Mean nearest-neighbour distance and elastic constant C12 of crystals of the CsCl type

The table lists the mean nearest-neighbour distance and elastic constant C12 of 14 crystals of the CsCl type, all calculated with CHGNet 0.3.0 in the chgnet package.

```
crystal  mean nearest-neighbour distance (Å)  C12 (GPa)
MnNi                                  2.5251        135
RuSi                                  2.5440        235
RuGe                                  2.6408        238
AlPt                                  2.6763        187
ZnAg                                  2.7577         83
LiAg                                  2.7691         39
HfV                                   2.8518        146
ZrV                                   2.8817        124
ScGa                                  2.9000         70
ScAg                                  2.9824         62
LiPb                                  3.0828         31
LuMg                                  3.2310         54
YHg                                   3.2315         56
YMg                                   3.2934         45
```

RuGe shows the highest elastic constant C12 in the table (238 GPa), LiPb the lowest (31 GPa). Sorting the table by elastic constant C12 shows the mean nearest-neighbour distance decreasing for the most part. A departure from this is found for ScAg and LiAg. Although the elastic constant C12 of ScAg is higher (62 GPa versus 39 GPa), its mean nearest-neighbour distance is larger (2.9824 Å versus 2.7691 Å). A further exception is RuGe: its elastic constant C12 of 238 GPa is higher than the 135 GPa of MnNi, yet its mean nearest-neighbour distance of 2.6408 Å is larger than the 2.5251 Å of MnNi.